Calculations with PBE, carried out in CP2K, provide the formation energy, longitudinal speed of sound, lattice parameter c and Debye temperature of the 6 crystals of space group Pmm2 listed below.

| crystal | formation energy (eV/atom) | longitudinal speed of sound (km/s) | c (Å) | elastic Debye temperature (K) |
|---|---|---|---|---|
| AlGaSbAs | −0.28 | 4.7 | 6.001 | 301.42 |
| Al3Ir | −0.43 | 5.1 | 4.605 | 319.01 |
| AlGaSbP | −0.29 | 5.2 | 5.886 | 341.02 |
| PtIrWMo | −0.32 | 5.5 | 4.900 | 418.53 |
| TiVGe2 | −0.27 | 5.6 | 5.089 | 385.04 |
| TaNbP2 | −1.02 | 6.4 | 5.769 | 490.99 |

The highest Debye temperature in the table belongs to TaNbP2 (490.99 K). The lowest belongs to AlGaSbAs (301.42 K). The data indicate that longitudinal speed of sound and Debye temperature tend to increase together. A higher longitudinal speed of sound is mostly accompanied by a higher Debye temperature.

This does not hold for TiVGe2 and PtIrWMo. The longitudinal speed of sound is 5.6 km/s for TiVGe2 and 5.5 km/s for PtIrWMo, whereas the Debye temperature is 385.04 K for TiVGe2 and 418.53 K for PtIrWMo, so that the Debye temperature of TiVGe2 is lower. A mean Debye temperature of 320.48 K is obtained for the 3 crystals that contain aluminium, against 431.52 K for all others.